Comparing distance to the site's neighbours and change in volume per atom across bismuth-doped crystals

We used VASP with PBE+D3(BJ) to calculate the distance to the site's neighbours and change in volume per atom of 9 bismuth-doped crystals. The table shows what came out.

| crystal | crystal structure | defect | mean distance to neighbours (Å) | change in volume (%) |
|---|---|---|---|---|
| Sn4Se3S5 | Pm | Bi-doped, cell of 24 atoms | 3.10 | 0.35 |
| TaMoS4 | P-3m1 | Bi-doped, cell of 36 atoms | 3.01 | 0.78 |
| HfSeS | P3m1 | Bi-doped, +1.5% biaxial strain in the (0001) plane, cell of 27 atoms | 2.96 | 1.11 |
| GaInTeSe | P-6m2 | Bi-doped, cell of 32 atoms | 2.93 | -0.15 |
| In2TeSe | R3m | Bi-doped, cell of 28 atoms | 2.89 | 1.11 |
| TaMoSe2S2 | P3m1 | Bi-doped, cell of 24 atoms | 2.89 | 1.39 |
| W2SeS3 | Pmn2_1 | Bi-doped, cell of 24 atoms | 2.88 | 2.74 |
| Pt3Se4S2 | C2/m | Bi-doped, cell of 27 atoms | 2.71 | 2.66 |
| WMoS4 | P-3m1 | Bi-doped, cell of 48 atoms | 2.61 | 2.32 |

Most of the time, the crystals whose distance to the site's neighbours is larger are the ones whose change in volume per atom is smaller. This does not hold for Bi-doped TaMoS4 and Bi-doped GaInTeSe, though: the distance to the site's neighbours of Bi-doped TaMoS4 is larger (3.01 Å compared with 2.93 Å), yet its change in volume per atom is larger than that of Bi-doped GaInTeSe (0.78 % compared with -0.15 %). Bi-doped TaMoSe2S2 and Bi-doped W2SeS3 have nearly the same distance to the site's neighbours (2.89 Å and 2.88 Å), but their changes in volume per atom are clearly different (1.39 % and 2.74 %).